**Calculated lattice parameter a and density of crystals with the half-Heusler structure**

For 10 crystals with the half-Heusler structure, the table reports lattice parameter a and density as obtained from calculations with RPBE. These calculations were carried out in GPAW. The mean atomic mass requires no calculation beyond the formula of each crystal.

| crystal | a (Å) | mean atomic mass (u) | density (g/cm³) |
|---|---|---|---|
| AlCuRu | 5.72 | 64 | 6.783 |
| NaAgO | 5.81 | 49 | 4.981 |
| YPtBi | 6.79 | 164 | 10.466 |
| AlCuIr | 5.74 | 94 | 9.913 |
| TiPtGe | 6.02 | 105 | 9.584 |
| AgHgO | 6.01 | 108 | 9.938 |
| ScAuSn | 6.56 | 120 | 8.478 |
| HfCoSi | 5.84 | 89 | 8.866 |
| HfPtSi | 6.14 | 134 | 11.522 |
| InAgO | 6.00 | 80 | 7.334 |

Across the table, the lattice parameter a is largest for YPtBi and smallest for AlCuRu. The two values are 6.79 Å and 5.72 Å. Crystals with a larger lattice parameter a tend to have a higher mean atomic mass. InAgO runs against this tendency when compared with AlCuIr. Its lattice parameter a is larger, with 6.00 Å as opposed to 5.74 Å. Its mean atomic mass, however, is lower, with 80 u as opposed to 94 u.

RPBE usually gives volumes slightly larger than measured ones. The densities are therefore slightly too low.